Calculated volume per atom, density and band gap for crystals of space group P-43m

This covers 7 crystals of space group P-43m. The volume per atom, density and band gap in the table were all obtained from rev-vdW-DF2 calculations in CP2K.

```
crystal   volume per atom (Å³)  density (g/cm³)  band gap (eV)
GaIn3Sb4                 34.96              5.4           0.00
SiGe4Sn3                 27.98              5.0           0.00
B4As3N                   11.66              5.0           0.19
B4AsN3                    7.80              4.3           0.73
Zn4Se3S                  22.57              4.9           1.18
Al4As3P                  22.76              3.3           1.42
AlB3N4                    7.06              3.4           3.70
```

As a rule, a larger band gap goes along with a lower density in this table, though it doesn't hold for every pair. Zn4Se3S doesn't fit that tendency. Its band gap is larger than that of B4AsN3 (1.18 eV against 0.73 eV), yet its density is higher (4.9 g/cm³ against 4.3 g/cm³).